Calculated band gap and mean nearest-neighbour distance of crystals that contain sulfur

Table contents: band gap and mean nearest-neighbour distance of 8 crystals that contain sulfur, from PBEsol calculations performed with the unnamed code. The mean atomic mass column is obtained from composition alone, not from the calculations.

| crystal | structure | band gap (eV) | mean nearest-neighbour distance (Å) | mean atomic mass (u) |
|---|---|---|---|---|
| OsAsS | P2_1/c | 1.227 | 2.342 | 99.1 |
| Cd6Se5S | P31m | 0.610 | 2.587 | 91.8 |
| LaNbPb2S6 | Pmm2 | 0.261 | 2.504 | 83.9 |
| Y4BiSbS4 | P4/mmm | 0.000 | 2.835 | 81.5 |
| In2S3 | P-3m1 | 0.663 | 2.570 | 65.2 |
| Ge2SnS3 | I4/mmm | 0.000 | 2.616 | 60.0 |
| ZnCuS2 | P3m1 | 0.000 | 2.259 | 48.3 |
| CoS2 | Pa-3 | 0.000 | 2.217 | 41.0 |

A larger band gap is mostly accompanied by a higher mean atomic mass. Compared with LaNbPb2S6, In2S3 has a larger band gap (0.663 eV against 0.261 eV), while its mean atomic mass is lower (65.2 u against 83.9 u).